# A comparison of density of states near the Fermi level and change in volume per atom among point defects in crystals that contain selenium

The following table summarises calculated density of states near the Fermi level and change in volume per atom for 10 point defects in crystals that contain selenium, obtained with PBE in the unnamed code.

```
crystal        crystal structure                                                                defect  DOS within 0.4 eV of the Fermi level (states/eV per atom)  change in volume (%)
Cu2Se                       Cmcm                                                              12.5% As                                                       0.14                 -0.30
PtTeSe                      P3m1                                            In-doped, cell of 27 atoms                                                       0.29                  3.75
NaSc2AgTe2Se2             P4/mmm                                            Ni-doped, cell of 32 atoms                                                       0.31                 -1.56
Pt3Te4Se2                     Cm                                                              4.17% Bi                                                       0.33                  0.10
Cu3SbSe4                   I-42m                                             I-doped, cell of 32 atoms                                                       0.46                  1.97
Ti2SeS                      Imm2                                            Pb-doped, cell of 32 atoms                                                       0.50                  4.52
ZnNiSe2                     R-3m  Ga-doped, −1.6% biaxial strain in the (0001) plane, cell of 28 atoms                                                       0.60                  0.50
ScSe                      I4/mmm    I-doped, −1.6% biaxial strain in the (001) plane, cell of 32 atoms                                                       0.62                  0.97
FeCuSeO                     P3m1                                                                25% Cl                                                       0.69                 -0.72
AgSe                 zinc blende                                            Li-doped, cell of 32 atoms                                                       0.85                 -0.55
```

Within this set, the density of states near the Fermi level of a crystal gives little indication of its change in volume per atom. Among all entries, the highest density of states near the Fermi level is found for Li-doped AgSe and the lowest density of states near the Fermi level for Cu2Se with 12.5% As, with values of 0.85 states/eV per atom and 0.14 states/eV per atom respectively. The 3 crystals that contain tellurium have a mean density of states near the Fermi level of 0.31 states/eV per atom, while the mean for the remaining crystals is 0.55 states/eV per atom.